Table contents: Fermi velocity and density of states near the Fermi level of 8 crystals of two elements, from LDA (VWN)+SOC calculations performed with FLEUR. Crystal structures were relaxed beforehand with r2SCAN.

| crystal | structure | mean Fermi velocity (×10⁵ m/s) | DOS within 0.2 eV of the Fermi level (states/eV per atom) |
|---|---|---|---|
| Al2Cu | Immm | 10.870 | 0.3 |
| Al2Pt | I4/mmm | 9.253 | 0.2 |
| TaC | rock salt | 9.199 | 0.3 |
| NbC | rock salt | 7.984 | 0.4 |
| BaSi2 | CdI2 type | 5.464 | 0.3 |
| TiC | rock salt | 5.426 | 0.2 |
| ZrC | rock salt | 5.365 | 0.2 |
| TiAl2 | Immm | 3.188 | 1.0 |

Among the listed crystals, Fermi velocity is highest for Al2Cu (10.870 ×10⁵ m/s) and lowest for TiAl2 (3.188 ×10⁵ m/s). Density of states near the Fermi level varies independently of Fermi velocity across the listed crystals, as far as the table shows.